Films that contain lanthanum: calculated electron affinity, ionisation energy and mean nearest-neighbour distance

The table lists the electron affinity, ionisation energy and mean nearest-neighbour distance of 17 films that contain lanthanum, which we calculate with r2SCAN in the unnamed plane-wave code.

```json
[
  {"crystal": "LaTaO4(010)", "crystal structure": "P2/c", "film": "11.3 Å", "electron affinity (eV)": 2.6, "ionisation energy (eV)": 7.0, "mean nearest-neighbour distance (Å)": 1.9803},
  {"crystal": "LaTaSiGeO8(100)", "crystal structure": "I-4m2", "film": "3.5 Å", "electron affinity (eV)": 4.6, "ionisation energy (eV)": 7.0, "mean nearest-neighbour distance (Å)": 1.7649},
  {"crystal": "La2MgMnO6(11-20)", "crystal structure": "R-3", "film": "8.2 Å", "electron affinity (eV)": 4.2, "ionisation energy (eV)": 6.0, "mean nearest-neighbour distance (Å)": 1.9768},
  {"crystal": "La2MgHfO6(11-20)", "crystal structure": "R-3", "film": "8.6 Å", "electron affinity (eV)": 1.8, "ionisation energy (eV)": 6.0, "mean nearest-neighbour distance (Å)": 2.0835},
  {"crystal": "LaAlO3(11-20)", "crystal structure": "R-3c", "film": "5.4 Å", "electron affinity (eV)": 1.8, "ionisation energy (eV)": 5.9, "mean nearest-neighbour distance (Å)": 1.9412},
  {"crystal": "LaClO(100)", "crystal structure": "P4/nmm", "film": "12.4 Å", "electron affinity (eV)": 1.3, "ionisation energy (eV)": 5.9, "mean nearest-neighbour distance (Å)": 2.5736},
  {"crystal": "LaOF(0001)", "crystal structure": "R-3m", "film": "6.7 Å", "electron affinity (eV)": 1.1, "ionisation energy (eV)": 5.8, "mean nearest-neighbour distance (Å)": 2.4294},
  {"crystal": "LaSbO4(010)", "crystal structure": "Pbcn", "film": "19.4 Å", "electron affinity (eV)": 2.0, "ionisation energy (eV)": 5.5, "mean nearest-neighbour distance (Å)": 2.0319},
  {"crystal": "KLaTi2O6(100)", "crystal structure": "I-42m", "film": "5.5 Å", "electron affinity (eV)": 1.8, "ionisation energy (eV)": 5.2, "mean nearest-neighbour distance (Å)": 1.9719},
  {"crystal": "LaYO3(11-20)", "crystal structure": "P-3m1", "film": "3.8 Å", "electron affinity (eV)": 1.2, "ionisation energy (eV)": 4.5, "mean nearest-neighbour distance (Å)": 2.1828},
  {"crystal": "La3LuO6(010)", "crystal structure": "Cm", "film": "3.8 Å", "electron affinity (eV)": 1.1, "ionisation energy (eV)": 4.3, "mean nearest-neighbour distance (Å)": 2.2047},
  {"crystal": "LaAs(001)", "crystal structure": "rock salt", "film": "15.3 Å", "electron affinity (eV)": 3.7, "ionisation energy (eV)": 3.8, "mean nearest-neighbour distance (Å)": 3.0508},
  {"crystal": "LaSO(110)", "crystal structure": "Cmce", "film": "10.7 Å", "electron affinity (eV)": 1.6, "ionisation energy (eV)": 3.8, "mean nearest-neighbour distance (Å)": 2.2203},
  {"crystal": "LaAs2(001)", "crystal structure": "P2_1/c", "film": "20.3 Å", "electron affinity (eV)": 3.3, "ionisation energy (eV)": 3.7, "mean nearest-neighbour distance (Å)": 2.6683},
  {"crystal": "LaNiBi(110)", "crystal structure": "half-Heusler", "film": "7.0 Å", "electron affinity (eV)": 3.5, "ionisation energy (eV)": 3.5, "mean nearest-neighbour distance (Å)": 2.7291},
  {"crystal": "La3ScGe3(11-20)", "crystal structure": "P-6m2", "film": "9.4 Å", "electron affinity (eV)": 3.0, "ionisation energy (eV)": 3.0, "mean nearest-neighbour distance (Å)": 2.8459},
  {"crystal": "LaSi(010)", "crystal structure": "Pnma", "film": "4.0 Å", "electron affinity (eV)": 2.2, "ionisation energy (eV)": 2.6, "mean nearest-neighbour distance (Å)": 2.6865}
]
```

As a tendency, the table pairs a larger mean nearest-neighbour distance with a lower ionisation energy. La2MgHfO6(11-20) and KLaTi2O6(100) go against this tendency: La2MgHfO6(11-20) has the larger mean nearest-neighbour distance (2.0835 Å against 1.9719 Å), yet its ionisation energy is higher, 6.0 eV against 5.2 eV. LaAs(001) has the largest mean nearest-neighbour distance in the table, 3.0508 Å, and LaTaSiGeO8(100) has the smallest mean nearest-neighbour distance, 1.7649 Å. A close match in mean nearest-neighbour distance (1.9803 Å for LaTaO4(010), 1.9719 Å for KLaTi2O6(100)) does not carry over to the ionisation energy, which is 7.0 eV for LaTaO4(010) and 5.2 eV for KLaTi2O6(100).